Below are calculated maximum atomic spin moment, density of states near the Fermi level and Fermi velocity for 9 crystals of three elements. The calculations used AM05 and ran in Quantum ESPRESSO 7.5. The crystal structures were relaxed beforehand with a different method, PBE. The mean atomic mass is simply worked out from the chemical formula, not from the calculations.

\begin{tabular}{lrrrrr}
\hline
crystal & structure & max. spin moment of an atom (μB) & mean atomic mass (u) & DOS within 0.2 eV of the Fermi level (states/eV per atom) & mean Fermi velocity (×10⁵ m/s) \\
\hline
CdFe2Hg & Heusler & 2.8 & 106.17 & 2.108 & 1.16 \\
CdCo2Hg & Heusler & 1.0 & 107.72 & 2.170 & 1.24 \\
TiTaCo & P3m1 & 0.4 & 95.92 & 1.515 & 1.91 \\
TaCrCo & P3m1 & 1.5 & 97.29 & 0.984 & 2.54 \\
TaCoMo & P3m1 & 1.5 & 111.94 & 1.160 & 2.94 \\
TaCoRe & P3m1 & 1.6 & 142.03 & 1.119 & 2.96 \\
Fe2CoPd & P4/mmm & 2.8 & 69.26 & 0.753 & 3.27 \\
CoNiSi2 & Pmm2 & 0.3 & 43.45 & 0.424 & 3.55 \\
Mn2CdHg & Heusler & 3.8 & 105.72 & 0.576 & 4.10 \\
\hline
\end{tabular}

The Fermi velocity ranges from 1.16 ×10⁵ m/s for CdFe2Hg up to 4.10 ×10⁵ m/s for Mn2CdHg. There is a clear trend. A higher density of states near the Fermi level tends to come with a lower Fermi velocity. A few crystals may break it. CdCo2Hg and CdFe2Hg go against the trend. The density of states near the Fermi level is 2.170 states/eV per atom for CdCo2Hg and 2.108 states/eV per atom for CdFe2Hg. But the Fermi velocity is 1.24 ×10⁵ m/s for CdCo2Hg and 1.16 ×10⁵ m/s for CdFe2Hg, so it is higher for CdCo2Hg.